# Crystals that contain selenium and their calculated minimum optical phonon frequency, mean nearest-neighbour distance and birefringence

Calculations with VASP 6.6.1 at the PBEsol level yielded the minimum optical phonon frequency, mean nearest-neighbour distance and birefringence reported below for 10 crystals that contain selenium.

| crystal | structure | min. optical phonon at Γ (cm⁻¹) | mean nearest-neighbour distance (Å) | birefringence, extraordinary less ordinary index |
|---|---|---|---|---|
| LiGaSe2 | I-42d | 66.0 | 2.441 | 0.097 |
| MgSe | wurtzite | 53.7 | 2.569 | 0.030 |
| ZnBe3Se4 | R3m | 52.6 | 2.243 | 0.022 |
| Mg4TeSe3 | Pm-3m | 51.5 | 2.789 | 0.000 |
| VCu3Se4 | P-43m | 77.8 | 2.360 | 0.000 |
| Cs4SeS4 | P-43m | 27.3 | 2.871 | 0.000 |
| Rb2Se | antifluorite | 77.9 | 3.445 | 0.000 |
| Ag2SeBr6 | Fm-3m | -91.5 | 2.739 | 0.000 |
| Mg5Te4Se | I-4 | 58.2 | 2.685 | -0.002 |
| MgHfSe3 | R-3 | 61.5 | 2.637 | -0.118 |

Of all entries, Rb2Se shows the highest minimum optical phonon frequency, 77.9 cm⁻¹, and Ag2SeBr6 the lowest, -91.5 cm⁻¹. Within this table, the minimum optical phonon frequency and the mean nearest-neighbour distance show no clear relation to each other. In the phonon frequencies listed in this table, negative values denote imaginary frequencies, which indicate that the structure is not stable in this form.